The table below lists the maximum zone-centre phonon frequency without LO shift and effective hole mass of 9 crystals that contain tungsten, calculated with rev-vdW-DF2 in VASP.

```
crystal           max. phonon at Γ, no LO shift (cm⁻¹)  hole mass (mₑ)
WSeS (P6_3mc)                                   408.91           0.775
WMo3S8 (P-6m2)                                  461.12           0.786
WMoSe2S2 (P-6m2)                                416.91           0.808
W3TeSe2S3 (Cm)                                  399.75           0.836
WSe2 (P6_3/mmc)                                 300.11           0.899
WMoSe4 (P-6m2)                                  342.83           0.944
WMoTe3S (P3m1)                                  390.24           1.099
WMoTeSe3 (P3m1)                                 336.62           1.172
CrWSe4 (P-6m2)                                  386.37           1.401
```

The highest maximum zone-centre phonon frequency without LO shift in the table is that of WMo3S8, at 461.12 cm⁻¹, whereas WSe2, at 300.11 cm⁻¹, has the lowest. The data indicate an inverse tendency: where the maximum zone-centre phonon frequency without LO shift is higher, the effective hole mass is mostly smaller. Not all crystals follow this pattern. The maximum zone-centre phonon frequency without LO shift is higher for CrWSe4 (386.37 cm⁻¹) than for WSe2 (300.11 cm⁻¹), whereas the effective hole mass of CrWSe4 (1.401 mₑ) is larger than that of WSe2 (0.899 mₑ).